The table lists maximum shift of a host atom, outward shift of the neighbours and defect formation energy for 10 point defects in crystals that contain titanium, all calculated with MACE-MPA-0+D3(BJ) in MACE.

```
crystal    crystal structure                                                     defect  max. shift of a host atom (Å)  mean outward shift of neighbours (Å)  defect formation energy (eV)
TiSnPb2O6               Amm2                  O vacancy (site 2 of 5), cell of 29 atoms                            0.7                                  -0.3                          3.24
HfTiO4                  P2_1                        Ti-on-Hf antisite, cell of 24 atoms                            0.1                                  -0.1                          1.87
Sr2ZrTiO6               I4/m                               Zr vacancy, cell of 39 atoms                            0.6                                   0.0                         15.13
TiTaGaO6              P4_2nm                        Ga-on-Ti antisite, cell of 36 atoms                            0.0                                   0.0                          4.76
TiSnS4                  Imma                        Sn-on-Ti antisite, cell of 36 atoms                            0.1                                   0.1                          2.48
BaSrTi2O6               P4mm                 Ti vacancy (site 1 of 2), cell of 29 atoms                            0.3                                   0.1                         14.15
ZrHf2TiO8               C2/m  O vacancy (next to 1 Hf, 1 Ti and 1 Zr), cell of 35 atoms                            0.3                                   0.2                          5.27
TiCdCu2S4              I-42m                        Cd-on-Cu antisite, cell of 32 atoms                            0.2                                   0.2                         -0.35
ZrTi3O8                 C222                  O vacancy (site 3 of 3), cell of 35 atoms                            0.3                                   0.3                          4.52
Zr2HfTiO8                I-4                 Zr vacancy (4-fold site), cell of 23 atoms                            1.3                                   0.5                         14.58
```

Sorting by outward shift of the neighbours gave no clear order in maximum shift of a host atom. The 4 crystals that contain zirconium had a mean outward shift of the neighbours of 0.2 Å, the others one of 0.0 Å.

All defects were treated as neutral, with energies referred to atoms exchanged with the pure elements.